Computed orbital moment of the most magnetic element and volume per atom for crystals that contain iron

The table lists the calculated orbital moment of the most magnetic element and volume per atom of 10 crystals that contain iron. All values were obtained with PBEsol in GPAW 26.7.0.

| crystal | structure | orbital moment of the most magnetic element (μB) | volume per atom (Å³) |
|---|---|---|---|
| FeCu | P4/mmm | 0.0676 | 11.4 |
| NbFe3 | Cu3Au type | 0.0497 | 12.0 |
| FeCoNiPt | Pmmm | 0.0765 | 12.0 |
| TaFe3 | Cu3Au type | 0.0589 | 12.1 |
| FeSi | P6/mmm | 0.0500 | 12.8 |
| Mn3FeIr12 | Im-3m | 0.1258 | 13.4 |
| FeGe2 | I4/mcm | 0.0250 | 13.8 |
| FeGe | P6/mmm | 0.0546 | 13.9 |
| YFe2Ge2 | I4/mmm | 0.0290 | 15.6 |
| FeSn | P6/mmm | 0.0726 | 17.1 |

The highest orbital moment of the most magnetic element in the table is found for Mn3FeIr12, at 0.1258 μB, and the lowest for FeGe2, at 0.0250 μB. Within this set, the volumes per atom and orbital moments of the most magnetic element show no evident correlation.

Among the crystals in the table, 3 contain germanium. Their mean orbital moment of the most magnetic element is 0.0362 μB, while that of the others is 0.0716 μB. Descending the group in the series FeSi 0.0500 μB, FeGe 0.0546 μB, FeSn 0.0726 μB leads to a higher orbital moment of the most magnetic element at every step.